The table lists the defect formation energy and gap between filled and empty levels of 9 point defects in crystals that contain tellurium, calculated with PBE in CP2K.

| crystal | crystal structure | defect | defect formation energy (eV) | gap between filled and empty levels (eV) |
|---|---|---|---|---|
| SrCaTeS | R3m | S-on-Te antisite, cell of 28 atoms | −0.8 | 1.9 |
| Ge2TeS | Cm | Te-on-S antisite, cell of 36 atoms | 0.4 | 0.5 |
| GaSb3Te4Se2 | – | Te vacancy (site 1 of 4), sheet, cell of 19 atoms | 0.8 | 0.4 |
| GeBi2Te4 | – | Te vacancy (3-fold site), sheet, cell of 27 atoms | 1.5 | 0.5 |
| Pd2TeSe3 | P2_1 | Pd-on-Te antisite, cell of 24 atoms | 1.5 | 0.2 |
| CdTe | zinc blende | Cd interstitial, cell of 33 atoms | 1.7 | 0.2 |
| RbFeTe2 | C2/c | Rb vacancy, cell of 31 atoms | 2.4 | 0.0 |
| Sc2GeTe4 | I-4m2 | Ge-on-Sc antisite (site 2 of 2), cell of 35 atoms | 3.2 | 0.0 |
| W3TeS5 | – | W vacancy (next to 5 S and 1 Te), sheet, cell of 26 atoms | 5.6 | 0.1 |

A tendency is seen for the defect formation energy to be lower where the gap between filled and empty levels is larger. An exception to this tendency is the Te vacancy in GeBi2Te4: its gap between filled and empty levels is larger than that of the Te vacancy in GaSb3Te4Se2 (0.5 eV against 0.4 eV), yet its defect formation energy is higher (1.5 eV against 0.8 eV). The average gap between filled and empty levels differs between the 3 crystals that contain sulfur (0.8 eV) and the rest of the table (0.2 eV). All defects are treated as neutral. Their energies refer to atoms exchanged with the pure elements.